Ionisation energy and minimum direct gap of films that contain sulfur

Below are 9 films that contain sulfur. For each one, the table shows the ionisation energy and minimum direct gap that come out of our HSE06 calculations in VASP.

```json
[
  {"crystal": "MgS(11-20)", "crystal structure": "wurtzite", "film": "10.1 Å", "ionisation energy (eV)": 7.146, "minimum direct gap (eV)": 4.5},
  {"crystal": "Zn3HgS4(11-20)", "crystal structure": "P3m1", "film": "9.6 Å", "ionisation energy (eV)": 6.471, "minimum direct gap (eV)": 2.7},
  {"crystal": "ZnAlPS(11-20)", "crystal structure": "R3m", "film": "17.2 Å", "ionisation energy (eV)": 6.336, "minimum direct gap (eV)": 3.0},
  {"crystal": "Cd3Hg2SeS4(100)", "crystal structure": "I-4m2", "film": "4.2 Å", "ionisation energy (eV)": 6.031, "minimum direct gap (eV)": 2.3},
  {"crystal": "Ag2GeTeS2(100)", "crystal structure": "Imm2", "film": "4.1 Å", "ionisation energy (eV)": 5.895, "minimum direct gap (eV)": 2.4},
  {"crystal": "Sc2TeS2(010)", "crystal structure": "Immm", "film": "12.6 Å", "ionisation energy (eV)": 5.816, "minimum direct gap (eV)": 2.1},
  {"crystal": "Cu2SiSeS2(010)", "crystal structure": "Imm2", "film": "22.0 Å", "ionisation energy (eV)": 5.276, "minimum direct gap (eV)": 1.4},
  {"crystal": "K2S3(100)", "crystal structure": "Cmc2_1", "film": "7.2 Å", "ionisation energy (eV)": 5.199, "minimum direct gap (eV)": 2.8},
  {"crystal": "Ga4CdSb4S(11-20)", "crystal structure": "R3m", "film": "6.4 Å", "ionisation energy (eV)": 5.155, "minimum direct gap (eV)": 1.1}
]
```

Minimum direct gap and ionisation energy tend to move together here: a larger minimum direct gap usually comes with a higher ionisation energy. Take K2S3(100) and Cd3Hg2SeS4(100). The minimum direct gap of K2S3(100) is larger, 2.8 eV against 2.3 eV, but its ionisation energy, 5.199 eV, is lower than that of Cd3Hg2SeS4(100), 6.031 eV. Of all these crystals, Ga4CdSb4S(11-20) shows the lowest ionisation energy at 5.155 eV, while MgS(11-20) reaches 7.146 eV, the highest ionisation energy here.